## Lattice parameter c and bulk modulus for a set of crystals of space group I-42d that contain selenium

Please find below the lattice parameter c and bulk modulus of 19 crystals of space group I-42d that contain selenium, which I calculated with PBEsol in VASP 6.6.1.

| crystal | c (Å) | bulk modulus (GPa) |
|---|---|---|
| SiSe2 | 9.08 | 22.9 |
| Be2TeSe | 10.73 | 68.8 |
| Cd2TeSe | 12.57 | 46.5 |
| LiGaSe2 | 10.78 | 38.7 |
| InAgSe2 | 11.89 | 54.0 |
| Be2SeS | 9.97 | 87.6 |
| GeSe2 | 9.61 | 18.2 |
| Hg2TeSe | 12.64 | 46.4 |
| CuBSe2 | 9.65 | 101.0 |
| B2SeC | 8.41 | 199.6 |
| AlCuSe2 | 11.04 | 73.3 |
| LiTlSe2 | 12.03 | 30.5 |
| TlAgSe2 | 12.24 | 49.8 |
| Mg2TeSe | 12.32 | 41.9 |
| GaCuSe2 | 11.08 | 70.7 |
| Zn2TeSe | 11.69 | 57.5 |
| NaAlSe2 | 9.35 | 29.4 |
| TlCuSe2 | 11.78 | 56.4 |
| NaGaSe2 | 9.42 | 28.4 |

There is no evident connection between the lattice parameter c and the bulk modulus among these crystals. Down the group, the bulk modulus becomes smaller at each step, as the series Zn2TeSe 57.5 GPa, Cd2TeSe 46.5 GPa, Hg2TeSe 46.4 GPa shows.